Films that contain oxygen: ionisation energy and band gap

The 7 films that contain oxygen in the table below were treated with revTPSS in VASP 6.6.1, and their calculated ionisation energy and band gap are listed. The crystal structures used in these calculations had previously been relaxed with r2SCAN.

\begin{tabular}{lrrrr}
\hline
crystal & crystal structure & film & ionisation energy (eV) & band gap (eV) \\
\hline
ScTaO4(010) & P-1 & 10.2 Å & 3.51 & 2.524 \\
NaNO2(110) & Imm2 & 14.8 Å & 5.74 & 2.689 \\
ZrHfO4(010) & Pc & 10.5 Å & 7.11 & 4.229 \\
SiO2(100) & rutile & 4.2 Å & 8.92 & 5.012 \\
TaRhO4(110) & I4\_1md & 9.5 Å & 6.47 & 0.645 \\
KClO3(010) & P2\_1/m & 5.6 Å & 6.91 & 5.906 \\
Ag2O(111) & Pn-3m & 11.1 Å & 4.88 & 0.371 \\
\hline
\end{tabular}

In general, the band gap tends to be larger where the ionisation energy is higher. ZrHfO4(010) and KClO3(010) depart from this pattern: with 7.11 eV against 6.91 eV, ZrHfO4(010) has the higher ionisation energy, yet its band gap of 4.229 eV is smaller than the 5.906 eV found for KClO3(010). Of the crystals considered, KClO3(010) has the largest band gap, at 5.906 eV, whereas Ag2O(111), at 0.371 eV, has the smallest.